# Density and volume per atom of crystals that contain nickel

For 11 crystals that contain nickel, the density and volume per atom were calculated with PBE using VASP, and the results are collected in the table below. The mean atomic mass listed here requires no calculation beyond averaging the atomic masses in the formula.

| crystal | structure | density (g/cm³) | mean atomic mass (u) | volume per atom (Å³) |
|---|---|---|---|---|
| Ta6ZnNi | Pm-3 | 14.8 | 151.2 | 16.946 |
| NiPdW2 | Pmmm | 15.2 | 133.2 | 14.508 |
| CoNiSb6 | C2/m | 7.3 | 106.0 | 24.188 |
| Hf3CoNi2P3 | Amm2 | 10.6 | 89.4 | 13.963 |
| ZrNiGe2 | Pmn2_1 | 7.4 | 73.8 | 16.564 |
| CoNi4Cu | Cm | 8.9 | 59.5 | 11.079 |
| TaNiSi4 | F222 | 7.0 | 58.7 | 13.932 |
| Ni2WMoSi8 | C222 | 6.5 | 51.8 | 13.324 |
| FeNi2OsB4 | Pm | 9.9 | 50.8 | 8.540 |
| Ni3O2 | R-3m | 6.0 | 41.6 | 11.508 |
| CoNi3Si8 | Pm-3m | 4.8 | 38.3 | 13.180 |

Of the crystals listed, NiPdW2 has the highest density, at 15.2 g/cm³, and CoNi3Si8 the lowest density, at 4.8 g/cm³. Taken as a whole, the table suggests that a higher density usually accompanies a higher mean atomic mass. One departure from the trend involves CoNiSb6 and FeNi2OsB4. The mean atomic mass is 106.0 u for CoNiSb6 and 50.8 u for FeNi2OsB4, whereas the density is 7.3 g/cm³ and 9.9 g/cm³ respectively, so the density of CoNiSb6 is lower despite its higher mean atomic mass. The lower density of CoNiSb6 compared with FeNi2OsB4, despite its heavier atoms, is explained by its volume per atom: 24.188 Å³, as opposed to 8.540 Å³. With PBE, calculated volumes are generally slightly too large, and densities correspondingly slightly too low.